## Computed minimum optical phonon frequency, c-axis product of resistivity and mean free path and elastic constant C13 for crystals of three elements

This entry collects 9 crystals of three elements. For each one I list the minimum optical phonon frequency, c-axis product of resistivity and mean free path and elastic constant C13, calculated in the unnamed plane-wave code at the PBEsol level.

\begin{tabular}{lrrrr}
\hline
crystal & structure & min. optical phonon at Γ (cm⁻¹) & c-axis product of resistivity and mean free path (×10⁻¹⁶ Ω m²) & C13 (GPa) \\
\hline
TaWGe & P3m1 & 66.2 & 12.534 & 158 \\
AlGaIr2 & P4/mmm & 91.0 & 20.867 & 223 \\
Al3CuRu2 & P4/mmm & 118.1 & 22.782 & 115 \\
ZrNiGe & P6\_3mc & 138.4 & 45.517 & 97 \\
VWN & R3m & 139.7 & 8.769 & 242 \\
Al2Ni3Cu & P4/mmm & 148.5 & 10.478 & 170 \\
TaAlN2 & P3m1 & 151.2 & 11.200 & 163 \\
AlMoN2 & P3m1 & 165.0 & 8.792 & 168 \\
VWSi4 & P4/mmm & 194.2 & 30.941 & 97 \\
\hline
\end{tabular}

ZrNiGe has the largest c-axis product of resistivity and mean free path in the table (45.517 ×10⁻¹⁶ Ω m²), and VWN has the smallest c-axis product of resistivity and mean free path (8.769 ×10⁻¹⁶ Ω m²). Crystals with a larger c-axis product of resistivity and mean free path mostly have a lower elastic constant C13, though not in every case. One exception is AlGaIr2: its c-axis product of resistivity and mean free path is larger than that of TaAlN2 (20.867 ×10⁻¹⁶ Ω m² against 11.200 ×10⁻¹⁶ Ω m²), yet its elastic constant C13 is higher (223 GPa against 163 GPa). For VWN and AlMoN2 the c-axis product of resistivity and mean free path is almost the same (8.769 ×10⁻¹⁶ Ω m², 8.792 ×10⁻¹⁶ Ω m²). The elastic constant C13 is not: 242 GPa for VWN, 168 GPa for AlMoN2. Taking only the 3 crystals that contain nitrogen, I get a mean c-axis product of resistivity and mean free path of 9.587 ×10⁻¹⁶ Ω m². The others give 23.853 ×10⁻¹⁶ Ω m².